# Calculated change in volume per atom and distance to the site's neighbours of nitrogen-doped crystals

The following table reports calculated change in volume per atom and distance to the site's neighbours for 11 nitrogen-doped crystals, obtained with SevenNet-0 in SevenNet.

| crystal | crystal structure | defect | change in volume (%) | mean distance to neighbours (Å) |
|---|---|---|---|---|
| ZnCd2TeSeS | Pmm2 | N-doped, cell of 24 atoms | -3.99 | 2.108 |
| Si | diamond | N-doped, cell of 32 atoms | -3.42 | 2.010 |
| MnS | R-3m | N-doped, cell of 28 atoms | -2.91 | 2.209 |
| Zn2BiSbO6 | R-3 | N-doped, cell of 30 atoms | -0.91 | 1.981 |
| TiSiC2 | R3m | N-doped, cell of 48 atoms | -0.39 | 1.989 |
| Ta2O5 | Cmmm | N-doped, +1.5% biaxial strain in the (001) plane, cell of 28 atoms | 0.08 | 1.910 |
| Si3GeO8 | Cmmm | N-doped, cell of 48 atoms | 0.29 | 1.848 |
| Ni3TeO6 | R3 | N-doped, cell of 40 atoms | 0.30 | 2.025 |
| InCu3O2 | R-3m | N-doped, cell of 24 atoms | 0.34 | 1.854 |
| AlGaO3 | R32 | N-doped, cell of 40 atoms | 0.80 | 1.984 |
| Nb2O5 | Pbam | N-doped, cell of 28 atoms | 2.77 | 1.840 |

The largest change in volume per atom in the table belongs to N-doped Nb2O5 (2.77 %) and the smallest change in volume per atom to N-doped ZnCd2TeSeS (-3.99 %). A larger distance to the site's neighbours is, for most of the crystals, accompanied by a smaller change in volume per atom. This trend is not without exceptions. N-doped Ni3TeO6 has a larger distance to the site's neighbours than N-doped Zn2BiSbO6 (2.025 Å against 1.981 Å), yet its change in volume per atom is larger (0.30 % against -0.91 %). Averaged over the 7 crystals that contain oxygen, the change in volume per atom is 0.52 %, against -2.68 % for the others.